### Crystals of space group P1: band gap and mean nearest-neighbour distance

Calculations with r2SCAN+D3(BJ)-ATM, performed in the unnamed code, yield the band gap and mean nearest-neighbour distance of the 12 crystals of space group P1 listed below. Unlike the other columns, the mean atomic mass is obtained from the formula and not from calculation.

| crystal | mean atomic mass (u) | band gap (eV) | mean nearest-neighbour distance (Å) |
|---|---|---|---|
| Si3GeO8 | 23.7 | 5.8 | 1.6238 |
| SiGeO4 | 27.5 | 5.2 | 1.6450 |
| ZrHf3O8 | 62.9 | 4.7 | 2.0600 |
| Zr3HfO8 | 48.3 | 4.5 | 2.0642 |
| GeO2 | 34.9 | 4.4 | 1.7378 |
| TaNbO5 | 50.6 | 3.2 | 1.9218 |
| SbI3Cl5F3 | 61.4 | 1.9 | 2.2240 |
| Al2Ga4As3P3 | 54.2 | 1.7 | 2.3793 |
| Cs4GeSnI7Cl5 | 99.4 | 0.8 | 2.8360 |
| TaNbS5 | 62.0 | 0.5 | 2.3830 |
| TaNbSe5 | 95.5 | 0.3 | 2.5111 |
| GaB5AsN5 | 22.4 | 0.0 | 1.5319 |

The mean nearest-neighbour distance ranges from 1.5319 Å for GaB5AsN5 to 2.8360 Å for Cs4GeSnI7Cl5. The mean nearest-neighbour distance and the mean atomic mass tend to rise together across the table. An exception is Al2Ga4As3P3 compared with ZrHf3O8. Although Al2Ga4As3P3 has the larger mean nearest-neighbour distance, 2.3793 Å against 2.0600 Å, its mean atomic mass of 54.2 u is lower than the 62.9 u of ZrHf3O8. The series TaNbO5 1.9218 Å, TaNbS5 2.3830 Å, TaNbSe5 2.5111 Å differs in one element only, taken from successive periods of the same group. The mean nearest-neighbour distance increases monotonically along it.